This table lists the ionisation energy, electron affinity and minimum direct gap of 7 sheets that contain selenium. The values were calculated with LDA in VASP. The structures used here come from an earlier relaxation with rVV10.

| crystal | form | ionisation energy (eV) | electron affinity (eV) | minimum direct gap (eV) |
|---|---|---|---|---|
| Sc2Ge2Se5 | 2 layers | 6.078 | 5.236 | 0.85 |
| GeSnSb4Se8 | single layer | 5.582 | 5.228 | 0.74 |
| PbAs2Te2Se2 | 2 layers | 5.225 | 4.852 | 0.44 |
| MoSe2 | single layer | 5.600 | 4.207 | 1.39 |
| GeSe | 4 layers | 4.939 | 4.056 | 0.89 |
| WSe2 | single layer | 5.385 | 3.881 | 1.50 |
| Ge2SeS | 2 layers | 5.064 | 3.807 | 1.26 |

The largest minimum direct gap in the table belongs to WSe2 (1.50 eV). The smallest minimum direct gap belongs to PbAs2Te2Se2 (0.44 eV). The columns for electron affinity and minimum direct gap show a trend. The minimum direct gap mostly decreases as the electron affinity increases. The trend does not hold for Sc2Ge2Se5 and PbAs2Te2Se2. Sc2Ge2Se5 has an electron affinity of 5.236 eV, while PbAs2Te2Se2 has 4.852 eV. However, Sc2Ge2Se5 has a minimum direct gap of 0.85 eV, which is larger than the 0.44 eV of PbAs2Te2Se2.